We ran PBE in GPAW on 13 crystals that contain tellurium. What came out is the net spin moment per atom and density of states near the Fermi level you see in the table. We didn't relax the structures in this step. They'd been relaxed with rev-vdW-DF2 before. The mean atomic mass is just the formula, worked out. No calculation needed.

| crystal | net moment per atom (μB) | mean atomic mass (u) | DOS within 0.2 eV of the Fermi level (states/eV per atom) |
|---|---|---|---|
| FeCuTeO (P4/nmm) | 0.90 | 66 | 0.9 |
| NbFeTe4 (P2/m) | 0.12 | 110 | 0.5 |
| VWTe3Se (P3m1) | 0.14 | 116 | 0.3 |
| VWTe2Se2 (P-6m2) | 0.13 | 108 | 0.4 |
| TaFeTe4 (P2/m) | 0.11 | 125 | 0.5 |
| Cr2TeBr2O (Pmm2) | 1.08 | 68 | 0.6 |
| NbFeTe2Se2 (P2/m) | 0.17 | 94 | 0.7 |
| ReSnTe2S2 (P-6m2) | 0.00 | 104 | 0.5 |
| VWTe2S2 (P-6m2) | 0.16 | 92 | 0.4 |
| Cr2TeSe (P4mm) | 0.14 | 78 | 0.8 |
| VMoTe4 (P-6m2) | 0.14 | 110 | 0.3 |
| VTeSe (P-6m2) | 0.28 | 86 | 0.5 |
| Cr2TeI2O (Pmm2) | 1.02 | 84 | 0.5 |

For the net spin moment per atom, the two ends are Cr2TeBr2O at 1.08 μB and ReSnTe2S2 at 0.00 μB. Put the mean atomic mass next to the net spin moment per atom. Mostly, when one goes up, the other goes down. Here's an exception. The mean atomic mass of VWTe3Se, 116 u, is higher than the 104 u of ReSnTe2S2. Even so, the net spin moment per atom of VWTe3Se is larger: 0.14 μB, where ReSnTe2S2 has 0.00 μB. One thing to keep in mind. These calculations do not tell us whether every one of these crystals can be made. Some exist only on paper.